Band gap and refractive index for a set of crystals of two elements

Listed: band gap and refractive index of 9 crystals of two elements, computed with PBEsol in Quantum ESPRESSO 7.5. Calculated band gaps at the PBEsol level are usually lower than measured ones.

| crystal | structure | band gap (eV) | long-wavelength refractive index |
|---|---|---|---|
| SrS2 | I4/mcm | 1.15 | 2.401 |
| B6O | R-3m | 1.84 | 2.405 |
| LiI | zinc blende | 4.32 | 1.813 |
| CaC2 | C2/m | 2.03 | 2.025 |
| PbCl2 | Pnma | 3.75 | 2.282 |
| BeSe | NiAs type | 0.44 | 3.449 |
| SnO2 | C222_1 | 2.16 | 1.736 |
| Ca3P2 | P-3m1 | 0.87 | 2.802 |
| TiO2 | P4_12_12 | 3.32 | 1.791 |

A larger band gap mostly goes with a lower refractive index here. Compare LiI (band gap 4.32 eV, refractive index 1.813) with SnO2 (band gap 2.16 eV, refractive index 1.736). LiI has the larger band gap, yet the higher refractive index. Of all entries, BeSe has the highest refractive index (3.449) and SnO2 the lowest (1.736).